# Minimum direct gaps of crystals of four elements

For 12 crystals of four elements, we calculated the minimum direct gaps with RPBE as implemented in ABINIT. Before these calculations, the structures were relaxed with PBEsol, which is a different method. The column for mean atomic mass is derived from the formula, not from the calculations.

| crystal | structure | mean atomic mass (u) | minimum direct gap (eV) |
|---|---|---|---|
| BaSrHf2O6 | I-42m | 67.79 | 4.128 |
| Cs3Rb2I3Br2 | I4/mmm | 111.02 | 4.121 |
| BaSrZr2O6 | I-42m | 50.34 | 3.677 |
| ZrHf2TiO8 | I-42m | 52.01 | 3.608 |
| BaZr2PbO6 | P4/mmm | 62.30 | 3.574 |
| Ba2SrZr3O9 | Cmmm | 52.00 | 3.545 |
| Cs4HfTiCl12 | R-3m | 65.74 | 2.478 |
| Ba2SrTi3O9 | Amm2 | 43.32 | 2.355 |
| SrCaSn2O6 | Fm-3m | 46.11 | 1.631 |
| Y2Sc3InN6 | P3m1 | 42.63 | 1.206 |
| Na3As2PBr2 | Fmm2 | 51.20 | 0.860 |
| Y2Sc5GaN8 | P4/mmm | 36.52 | 0.214 |

The mean atomic mass mostly increases with the minimum direct gap, so a larger minimum direct gap usually means a higher mean atomic mass. BaSrZr2O6 and Cs4HfTiCl12 run against this tendency. BaSrZr2O6 has the larger minimum direct gap of the two (3.677 eV against 2.478 eV), yet its mean atomic mass is lower (50.34 u against 65.74 u). The minimum direct gap is largest for BaSrHf2O6 and smallest for Y2Sc5GaN8. A similar minimum direct gap does not guarantee a similar mean atomic mass. BaSrHf2O6 and Cs3Rb2I3Br2 have a minimum direct gap of 4.128 eV and 4.121 eV but a mean atomic mass of 67.79 u and 111.02 u. Averaged over the 4 crystals that contain zirconium, the minimum direct gap is 3.601 eV, against 2.124 eV for the rest.